## Crystals that contain nitrogen compared by elastic constant C44, elastic constant C13 and bulk modulus

Below are 13 crystals that contain nitrogen. Their elastic constant C44, elastic constant C13 and bulk modulus were calculated using SevenNet-0 as implemented in SevenNet.

```
crystal	C44 (GPa)	C13 (GPa)	bulk modulus (GPa)
YAlIn2N4 (P3m1)	32.5	82.0	118.4
Al2PN (P3m1)	40.4	93.7	90.1
ScAlIn2N4 (P3m1)	45.3	95.2	138.3
Ti4Fe2CN (P-3m1)	65.4	96.8	153.4
Y3GaN4 (R-3m)	67.7	102.4	156.3
Sc2InBiN4 (P4/mmm)	66.1	118.3	175.6
Fe2CoRhN (P4/mmm)	22.7	130.9	170.2
Nb2CN (P4/mmm)	74.9	152.3	310.8
ZrHf3WMoN6 (R3)	81.6	181.7	253.0
Hf3V2N5 (R-3m)	79.5	198.7	257.1
TaW2N3 (P-6m2)	48.3	203.4	368.5
TaCrN2 (P4/mmm)	23.6	218.7	362.2
HfWN2 (P-3m1)	82.1	290.5	410.6
```

- The highest bulk modulus belongs to HfWN2 (410.6 GPa), the lowest bulk modulus to Al2PN (90.1 GPa).
- In most cases a crystal with a higher bulk modulus also has a higher elastic constant C13.
- The tendency does not hold for YAlIn2N4 against Al2PN: the bulk modulus is higher for YAlIn2N4 (118.4 GPa against 90.1 GPa), whereas its elastic constant C13 is lower (82.0 GPa against 93.7 GPa).